Formation energy, effective electron mass and minimum direct gap for a set of crystals of space group R3m that contain carbon: calculated values

For 6 crystals of space group R3m that contain carbon, the formation energy, effective electron mass and minimum direct gap were calculated with PBE using VASP. The results are collected in the following table.

\begin{tabular}{lrrr}
\hline
crystal & formation energy (eV/atom) & electron mass (mₑ) & minimum direct gap (eV) \\
\hline
NbGaC2 & 0.2879 & 0.3 & 1.404 \\
Cs4PbTeC & 0.0374 & 1.6 & 1.072 \\
ZrSiC2 & -0.0059 & 0.5 & 1.027 \\
Na4PbTeC & 0.0882 & 1.0 & 1.023 \\
ZrSi6C7 & -0.1626 & 0.9 & 1.010 \\
HfTiC2 & -0.2646 & 0.5 & 0.351 \\
\hline
\end{tabular}

The highest formation energy in the table belongs to NbGaC2 (0.2879 eV/atom), the lowest to HfTiC2 (-0.2646 eV/atom). There is a general tendency for the minimum direct gap to be larger in crystals with a higher formation energy. The tendency does not hold for Na4PbTeC and Cs4PbTeC: with 0.0882 eV/atom the formation energy of Na4PbTeC is higher than the 0.0374 eV/atom of Cs4PbTeC, while the minimum direct gap of Na4PbTeC, 1.023 eV, is smaller than that of Cs4PbTeC, 1.072 eV.